**Worked example: mean nearest-neighbour distance and estimated Vickers hardness for crystals that contain antimony**

The mean nearest-neighbour distance and estimated Vickers hardness of 10 crystals that contain antimony are given below. These values come from calculations with PBEsol in GPAW. The calculations do not produce the mean atomic mass. That value is fixed by the composition of each crystal.

| crystal | structure | mean atomic mass (u) | mean nearest-neighbour distance (Å) | estimated Vickers hardness (GPa) |
|---|---|---|---|---|
| B3SbAs2 | I-4m2 | 50.67 | 2.112 | 16.6 |
| B2SbAs | P3m1 | 54.58 | 2.118 | 15.7 |
| Al4SbAs2P | I-42m | 51.31 | 2.436 | 5.7 |
| Al4SbAs3 | Amm2 | 56.81 | 2.488 | 5.4 |
| Al4SbAs3 | P3m1 | 56.81 | 2.488 | 5.2 |
| Al3GaSb2As2 | Cmm2 | 68.00 | 2.529 | 5.1 |
| GaSb | zinc blende | 95.74 | 2.646 | 4.7 |
| Al2GaSb3 | I-4m2 | 81.49 | 2.657 | 4.5 |
| In3SbAsP | Cm | 95.35 | 2.605 | 4.0 |
| Al2InSb3 | I-4m2 | 89.01 | 2.692 | 3.9 |

There is a general trend between the estimated Vickers hardness and the mean nearest-neighbour distance. It is not strict, but a higher estimated Vickers hardness mostly means a smaller mean nearest-neighbour distance. An example against the trend is GaSb compared with In3SbAsP. With 4.7 GPa against 4.0 GPa, GaSb has the higher estimated Vickers hardness. Its mean nearest-neighbour distance, however, is larger: 2.646 Å against 2.605 Å. The mean estimated Vickers hardness depends on the group. It is 5.0 GPa for the 6 crystals that contain aluminium. It is 10.2 GPa for those that do not.